For 16 crystals that contain aluminium I calculated the Debye temperature and Young's modulus with PET-OMAD-S, using UPET, and collected the results in the table below. Only the mean atomic mass is not a result of the calculations, since it is just the formula weight divided by the number of atoms.

```
crystal        structure  mean atomic mass (u)  elastic Debye temperature (K)  Young's modulus (GPa)
AlInTe2           I4/mcm                 99.25                          182.2                   40.6
Mg2AlCuSe4         I-42m                 56.88                          256.1                   51.9
Al2Ga5In3Sb10         Pm                 98.23                          225.0                   61.6
Al2GaSbAs2         I-4m2                 65.88                          307.5                   82.0
Al3As2P               Cc                 43.63                          399.6                   95.9
Al5InP6             P31m                 36.30                          441.5                   99.5
Al3Cu2Ag            P2/m                 52.65                          375.3                  121.1
AlGaAsN           P222_1                 46.41                          433.4                  134.0
TiAl2Ag           P4/mmm                 52.43                          406.9                  134.1
Ti4Al3Ga            Cmmm                 42.77                          491.3                  158.1
TiAl6W            P4/mmm                 49.20                          457.4                  161.3
Al4P3N             Pm-3m                 26.86                          615.9                  164.0
ScTaAl2As2          F222                 71.62                          415.9                  183.0
TaNbAl6             Cmmm                 54.47                          508.1                  209.1
ScAlO3               R3c                 23.99                          765.7                  253.2
Ti3AlN4            Pm-3m                 28.33                          933.0                  444.8
```

- Debye temperature and Young's modulus broadly move in the same direction in this set: a higher Debye temperature tends to come with a higher Young's modulus.
- Compare Al5InP6 with TiAl2Ag. Although Al5InP6 has the higher Debye temperature, 441.5 K against 406.9 K, its Young's modulus of 99.5 GPa is lower than that of TiAl2Ag, 134.1 GPa.
- The mean Debye temperature is 660.8 K for the 3 crystals that contain nitrogen and 402.5 K for all the others.
- If you sort by Debye temperature, Ti3AlN4 comes out on top with 933.0 K and AlInTe2 at the bottom with 182.2 K.